### Elastic constant C44, density and transverse speed of sound of crystals of space group R32

For 9 crystals of space group R32 we calculated the elastic constant C44, density and transverse speed of sound with MACE-MPA-0, using MACE, and the results are collected in the table below. The column of mean atomic masses is derived from the formulas, not from the calculations.

\begin{tabular}{lrrrr}
\hline
crystal & C44 (GPa) & density (g/cm³) & transverse speed of sound (km/s) & mean atomic mass (u) \\
\hline
PtMo2 & 83.4 & 14.04 & 2.5 & 129.0 \\
Ta2InCuO6 & 34.1 & 8.36 & 2.4 & 63.6 \\
CrBiO3 & 41.0 & 7.64 & 2.3 & 61.8 \\
ZrCdO3 & 32.6 & 6.01 & 2.4 & 50.3 \\
ZnSiO3 & 78.9 & 5.12 & 3.9 & 28.3 \\
CdSnO3 & 45.9 & 6.93 & 2.6 & 55.8 \\
MgSiO3 & 117.6 & 3.73 & 5.6 & 20.1 \\
PtRh2 & 56.3 & 15.16 & 2.3 & 133.6 \\
CrFeO3 & 65.3 & 4.93 & 3.6 & 31.2 \\
\hline
\end{tabular}

The elastic constant C44 and the transverse speed of sound broadly rise together: a higher elastic constant C44 usually comes with a higher transverse speed of sound. A counterexample is PtMo2, whose elastic constant C44 (83.4 GPa) is higher than that of CrFeO3 (65.3 GPa) but whose transverse speed of sound (2.5 km/s) is lower than the value for CrFeO3 (3.6 km/s).

The comparison of CrBiO3 and ZrCdO3 does not fit the tendency either, since CrBiO3 has the higher elastic constant C44, 41.0 GPa against 32.6 GPa, while its transverse speed of sound is lower, 2.3 km/s against 2.4 km/s for ZrCdO3. Across the table, the elastic constant C44 ranges from 32.6 GPa for ZrCdO3 to 117.6 GPa for MgSiO3.